## Results for crystals of space group P3m1: mean nearest-neighbour distance and density of states near the Fermi level

The table lists the mean nearest-neighbour distance and density of states near the Fermi level of 10 crystals of space group P3m1. All values come from calculations with PBEsol in VASP.

<table>
<tr><th>crystal</th><th>mean nearest-neighbour distance (Å)</th><th>DOS within 0.2 eV of the Fermi level (states/eV per atom)</th></tr>
<tr><td>InAgAu2</td><td>2.87</td><td>0.2</td></tr>
<tr><td>CaGaAgSb2</td><td>2.80</td><td>0.3</td></tr>
<tr><td>Ru3Mo2</td><td>2.67</td><td>0.9</td></tr>
<tr><td>CaZn2SbP</td><td>2.60</td><td>0.1</td></tr>
<tr><td>Al2NiCuPt</td><td>2.44</td><td>0.4</td></tr>
<tr><td>MoSnPbC</td><td>2.24</td><td>0.6</td></tr>
<tr><td>GeSnC</td><td>2.13</td><td>0.4</td></tr>
<tr><td>Ga4PN3</td><td>1.99</td><td>0.1</td></tr>
<tr><td>Al3AsN2</td><td>1.99</td><td>0.2</td></tr>
<tr><td>NbSi2C3</td><td>1.93</td><td>0.5</td></tr>
</table>

No clear pattern connects the mean nearest-neighbour distances in this table with the densities of states near the Fermi level.